**Mean nearest-neighbour distances: results for crystals that contain oxygen**

Here are the calculated mean nearest-neighbour distances of 8 crystals that contain oxygen. Method: rigid-ion Morse, run in LAMMPS. The mean atomic mass was not computed. It is taken from each formula.

| crystal | structure | mean nearest-neighbour distance (Å) | mean atomic mass (u) |
|---|---|---|---|
| MgZn3O4 | Amm2 | 1.9508 | 35.6 |
| Ba2SrSn3O9 | Cmmm | 2.2186 | 57.5 |
| Li2Ge2O5 | Ccc2 | 1.7557 | 26.6 |
| TiSiO4 | P2_1/c | 1.8362 | 23.3 |
| Al2O3 | R3m | 1.8404 | 20.4 |
| Si2GeO6 | C222 | 1.6151 | 25.0 |
| ZrO2 | Pbca | 2.1073 | 41.1 |
| Mg2SnO4 | Pbam | 2.0197 | 33.0 |

The mean nearest-neighbour distance is largest for Ba2SrSn3O9, with 2.2186 Å, and smallest for Si2GeO6, with 1.6151 Å. Where the mean atomic mass is higher, the mean nearest-neighbour distance is usually larger too. Compare Li2Ge2O5 and Al2O3. Li2Ge2O5 has a higher mean atomic mass (26.6 u, against 20.4 u for Al2O3), but a smaller mean nearest-neighbour distance (1.7557 Å, against 1.8404 Å).